# Calculated Poisson's ratio, longitudinal speed of sound and mean nearest-neighbour distance of crystals that contain niobium

For 9 crystals that contain niobium, Poisson's ratio, longitudinal speed of sound and mean nearest-neighbour distance were calculated with the unnamed code at the r2SCAN level, and the results are collected below.

| crystal | Poisson's ratio | longitudinal speed of sound (km/s) | mean nearest-neighbour distance (Å) |
|---|---|---|---|
| NbRe2 (CdI2 type) | 0.302 | 5.501 | 2.7224 |
| HfTaNb2N4 (P-6m2) | 0.242 | 7.161 | 2.2073 |
| TiNbMo2 (Heusler) | 0.414 | 5.402 | 2.7595 |
| NbZn3 (Cu3Au type) | 0.253 | 5.494 | 2.7584 |
| TiNbN2 (P-6m2) | 0.247 | 8.919 | 2.1766 |
| NbO2 (fluorite) | 0.384 | 7.523 | 2.1524 |
| NbMo3 (P2/m) | 0.312 | 6.312 | 2.7472 |
| TaNbRuW (F-43m) | 0.299 | 5.376 | 2.7561 |
| Na2TaNbO6 (P4/mmm) | 0.262 | 8.027 | 2.1352 |

At 8.919 km/s, the longitudinal speed of sound of TiNbN2 is the highest in the set, while TaNbRuW comes lowest with 5.376 km/s. In general, the longitudinal speed of sound is lower where the mean nearest-neighbour distance is larger, with some exceptions. The trend does not hold for TiNbMo2 and TaNbRuW. Although TiNbMo2 has the larger mean nearest-neighbour distance (2.7595 Å against 2.7561 Å), its longitudinal speed of sound is higher: 5.402 km/s against 5.376 km/s.